The table below holds the surface energy and mean nearest-neighbour distance of 6 films that contain platinum. All values were calculated with r2SCAN+SOC in the unnamed plane-wave code.

```json
[
  {"crystal": "AgPtBi2(10-10)", "crystal structure": "P-3m1", "film": "3.8 Å", "surface energy (J/m²)": 0.418, "mean nearest-neighbour distance (Å)": 2.78},
  {"crystal": "Mg2PtSn(11-20)", "crystal structure": "P6_3/mmc", "film": "11.5 Å", "surface energy (J/m²)": 0.891, "mean nearest-neighbour distance (Å)": 2.68},
  {"crystal": "Mg2Pt(101)", "crystal structure": "I4/mcm", "film": "10.5 Å", "surface energy (J/m²)": 1.240, "mean nearest-neighbour distance (Å)": 2.64},
  {"crystal": "Mg2TaPt3(110)", "crystal structure": "P4/mmm", "film": "8.1 Å", "surface energy (J/m²)": 1.916, "mean nearest-neighbour distance (Å)": 2.71},
  {"crystal": "PdPtSi2(010)", "crystal structure": "Pmc2_1", "film": "18.0 Å", "surface energy (J/m²)": 2.116, "mean nearest-neighbour distance (Å)": 2.40},
  {"crystal": "Pt3Ru2(10-11)", "crystal structure": "R-3m", "film": "9.4 Å", "surface energy (J/m²)": 2.418, "mean nearest-neighbour distance (Å)": 2.63}
]
```

On the whole, the mean nearest-neighbour distance falls as the surface energy rises, though not in every case. An exception is Mg2TaPt3(110): its surface energy is higher than that of Mg2PtSn(11-20) (1.916 J/m² against 0.891 J/m²), yet its mean nearest-neighbour distance is larger (2.71 Å against 2.68 Å). The surface energy ranges from 0.418 J/m² for AgPtBi2(10-10) to 2.418 J/m² for Pt3Ru2(10-11).